Here are 18 films that contain aluminium with their electron affinity and band gap. The values come from AM05 calculations run in SIESTA 5.4.2. The atomic positions and cells were relaxed with PBE first, and the calculations here were run on those structures.

```
crystal           crystal structure    film  electron affinity (eV)  band gap (eV)
Al4SbAs2P(11-20)                R3m   4.1 Å                    3.48            1.9
Al5GaAs6(10-10)                P31m  18.2 Å                    3.76            1.3
Sc2AlIn2N5(010)                Imm2   6.9 Å                    3.13            0.9
Al2GaAs2P(010)                 Imm2   6.0 Å                    4.79            0.5
AlH3(11-20)                    R-3c   4.5 Å                    3.36            2.8
AlInAs2(11-20)                  R3m   6.3 Å                    4.57            0.5
AlAuO2(11-20)              P6_3/mmc   5.9 Å                    4.26            1.2
AlGaSbAs(11-20)                 R3m   8.5 Å                    3.81            1.0
Al2InSb3(11-20)                P3m1   6.7 Å                    4.48            0.2
AlGa4As5(010)                    Cm   8.2 Å                    3.77            1.2
Al2O3(0001)                    R-3c   4.4 Å                    2.12            3.5
Al5As3P2(11-20)                 R3m   6.0 Å                    4.99            0.3
Ga3AlAs4(010)                    Cm  10.2 Å                    4.02            0.9
Al2In3P5(11-20)                 R3m   6.1 Å                    4.61            0.7
Al3AsP2(11-20)                 P3m1   5.9 Å                    4.97            0.3
Al2BiAs(11-20)                 P3m1  10.7 Å                    3.58            0.8
NaAlO2(010)                  Pna2_1   7.1 Å                    2.50            3.1
Al2GaP3(11-20)                 P3m1   3.9 Å                    3.54            2.1
```

- Broadly, the crystals with a larger band gap are the ones with a smaller electron affinity, though there are exceptions.
- Al5GaAs6(10-10) and Sc2AlIn2N5(010) go against it. The band gap of Al5GaAs6(10-10) is larger than that of Sc2AlIn2N5(010) (1.3 eV and 0.9 eV), but the electron affinity of Al5GaAs6(10-10) is larger: 3.76 eV compared with 3.13 eV.
- Al5As3P2(11-20) has the largest electron affinity in the table (4.99 eV), and Al2O3(0001) has the smallest electron affinity (2.12 eV).
- Taking the 3 crystals that contain oxygen as one group, their mean electron affinity is 2.96 eV, while the other crystals average 4.06 eV.